The table lists the band gaps of 8 crystals that contain tin, calculated with HSE06@PBE in GPAW. The calculations start from structures that had already been relaxed with PBEsol. The column for mean atomic mass is derived from the formula rather than from the calculations.

| crystal | band gap (eV) | mean atomic mass (u) |
|---|---|---|
| Si3SnC4 (Cm) | 2.87 | 31 |
| Na4SnS4 (P-42_1c) | 3.15 | 38 |
| Hf2SnO6 (C2) | 5.34 | 64 |
| Cs2CdSnCl6 (P4/mmm) | 0.84 | 71 |
| MgSnAs2 (I-42d) | 1.16 | 73 |
| Cs2SnBr5Cl (I4mm) | 2.45 | 91 |
| Cs2GeSnI6 (P4/m) | 0.66 | 122 |
| Sn2Pb3Te4Se (Cm) | 0.48 | 145 |

Of the crystals in the table, Hf2SnO6 has the largest band gap at 5.34 eV, and Sn2Pb3Te4Se has the smallest, at 0.48 eV. Crystals with a higher mean atomic mass tend to have a smaller band gap. Hf2SnO6 and Si3SnC4 go against this tendency. The mean atomic mass of Hf2SnO6 is higher (64 u against 31 u), while its band gap is larger: 5.34 eV against 2.87 eV.